### Effective hole mass and volume per atom in a set of crystals that contain aluminium

Calculations with PBEsol+D3(BJ), run in GPAW, provide the effective hole mass and volume per atom of the 10 crystals that contain aluminium listed below. The mean atomic mass is not a result of the calculations but follows directly from the chemical formula.

```
crystal,hole mass (mₑ),volume per atom (Å³),mean atomic mass (u)
AlGa2N3 (Cmc2_1),0.538,11.21,35
CsKNaAlH6 (F-43m),0.946,13.38,23
AlGa5P6 (C222),0.233,20.11,47
Al2Ga2AsP3 (Amm2),0.245,20.63,45
Al2GaAsP2 (P3m1),0.275,20.82,43
Al2SeS (P-6m2),0.432,21.91,41
Al2SeS (P6_3mc),0.433,21.99,41
AlGa2As3 (Imm2),0.144,22.38,65
Al4SbAsP2 (Amm2),0.263,22.49,46
Al2GaIn3As3P3 (Cm),0.148,23.42,65
```

A larger effective hole mass is usually accompanied by a lower mean atomic mass in this table. Not every pair follows the trend. Al4SbAsP2, whose effective hole mass is larger than that of Al2Ga2AsP3 (0.263 mₑ versus 0.245 mₑ), has a mean atomic mass of 46 u, which is higher than the 45 u found for Al2Ga2AsP3. Of all the entries, CsKNaAlH6 shows the largest effective hole mass (0.946 mₑ) and AlGa2As3 the smallest (0.144 mₑ). Those 5 crystals in the table that contain arsenic average 0.215 mₑ in effective hole mass, while the others average 0.516 mₑ.